# Comparison of films with (11-20) faces by work function and density of states near the Fermi level

Runs with PBEsol in Quantum ESPRESSO give the work function and density of states near the Fermi level of 11 films with (11-20) faces shown below.

| crystal | crystal structure | film | work function (eV) | DOS within 0.2 eV of the Fermi level (states/eV per atom) |
|---|---|---|---|---|
| Sc2Zr3(11-20) | – | 8 Å, Sc at the surface | 3.076 | 1.3 |
| Co2PBr(11-20) | P-6m2 | 9.6 Å | 5.259 | 0.8 |
| Ge3C(11-20) | P3m1 | 3.6 Å | 4.567 | 0.4 |
| TiNbC2(11-20) | R-3m | 7.7 Å | 3.904 | 0.4 |
| Al6Ni(11-20) | R-3m | 4.2 Å | 4.342 | 0.6 |
| CoRh(11-20) | R-3m | 7.8 Å | 4.490 | 1.4 |
| AlCu(11-20) | – | 8 Å, Al at the surface | 4.184 | 0.4 |
| ZrNbC2(11-20) | R-3m | 6.4 Å | 3.613 | 0.4 |
| HfNbCN(11-20) | P3m1 | 7.7 Å | 3.908 | 0.6 |
| Si2GeSnC2(11-20) | P3m1 | 7.0 Å | 4.740 | 0.4 |
| Ti2N(11-20) | R-3m | 7.5 Å | 3.296 | 1.0 |

No clear trend links work function to density of states near the Fermi level in this table.